Listed here are the energy above the bulk and layer spacing of 10 sheets that contain tellurium. All values were obtained from rVV10 calculations run in the unnamed code.

| crystal | form | energy above the bulk (J/m²) | layer spacing (Å) |
|---|---|---|---|
| B2TeC | 3 layers | 0.688 | 6.203 |
| VCr2Te4Se2 | 2 layers | 0.546 | 6.404 |
| Ge2Sb4Te7Se | 2 layers | 0.468 | 14.047 |
| GeSnSb4Te4Se4 | 2 layers | 0.468 | 13.717 |
| MoTeS | 2 layers | 0.451 | 6.884 |
| Zr2Te3Se | 2 layers | 0.434 | 6.711 |
| Si2Te | 2 layers | 0.434 | 10.152 |
| TiTeS | 2 layers | 0.430 | 6.335 |
| Bi3SbTe6 | 2 layers | 0.425 | 10.411 |
| GeBiTe3 | 3 layers | 0.384 | 7.190 |

When layer spacing is compared with energy above the bulk, no clear pattern is found for these crystals. Of all entries, Ge2Sb4Te7Se has the largest layer spacing, at 14.047 Å, while B2TeC has the smallest layer spacing, at 6.203 Å. Averaged over the 3 crystals that contain antimony, the layer spacing comes to 12.725 Å, while the other crystals give a mean of 7.126 Å.